Crystals that contain sulfur: calculated minimum direct gaps

I ran G0W0@PBE calculations in VASP 6.6.1 for 12 crystals that contain sulfur, and the table gives the resulting minimum direct gaps. The geometries came from an earlier relaxation with PBEsol. Unlike the other columns, the mean atomic mass came from the formula alone.

| crystal | structure | minimum direct gap (eV) | mean atomic mass (u) |
|---|---|---|---|
| MgPbSeS | P-6m2 | 1.40 | 85.6 |
| ZrHfS4 | P-4m2 | 1.44 | 66.3 |
| HfSnSe2S2 | C2 | 2.24 | 86.5 |
| AlInS3 | P6_3/mmc | 2.24 | 47.6 |
| ZnS | P6_422 | 2.80 | 48.7 |
| LiAlS2 | R3m | 3.35 | 24.5 |
| BaS | rock salt | 3.53 | 84.7 |
| Na4SeS | P4/mmm | 3.91 | 33.8 |
| SiGeS4 | I-4 | 4.10 | 38.2 |
| Na2S | antifluorite | 4.22 | 26.0 |
| SiS2 | I-42d | 4.33 | 30.7 |
| ZnBeS2 | P3m1 | 4.62 | 34.6 |

Crystals with a higher mean atomic mass mostly had a smaller minimum direct gap. One exception was ZnBeS2: its mean atomic mass was higher than that of LiAlS2 (34.6 u against 24.5 u), yet its minimum direct gap was larger (4.62 eV against 3.35 eV). Similar mean atomic mass did not mean similar minimum direct gap here: MgPbSeS and BaS had 85.6 u and 84.7 u, but 1.40 eV and 3.53 eV.